## Computed maximum atomic spin moment and degree of spin polarisation near the Fermi level for crystals of space group Fm-3m

We calculated the maximum atomic spin moment and degree of spin polarisation near the Fermi level of 7 crystals of space group Fm-3m with rSCAN, using VASP, and collected the results in the table below. The structures come from an earlier relaxation with PBEsol. The mean atomic mass is set by the formula alone, not by the calculations.

```
crystal    max. spin moment of an atom (μB)  mean atomic mass (u)  degree of spin polarisation (%)
CuWPb2O6                                0.7                    76                            100.0
BaSrRu2O6                               1.4                    52                             54.7
Ba2CuWO6                                0.7                    62                            100.0
SrMn2PbO6                               2.9                    50                             99.7
La2ScRuO6                               0.8                    52                             99.6
SrRu2PbO6                               1.4                    59                             61.7
K3CoF6                                  3.2                    29                            100.0
```

Crystals with a higher mean atomic mass tend to have a smaller maximum atomic spin moment. SrRu2PbO6 and La2ScRuO6 go against this. SrRu2PbO6 has the higher mean atomic mass (59 u against 52 u), yet its maximum atomic spin moment is larger (1.4 μB against 0.8 μB).

Some of these crystals exist only on paper. Whether the others can all be made is not something these calculations show.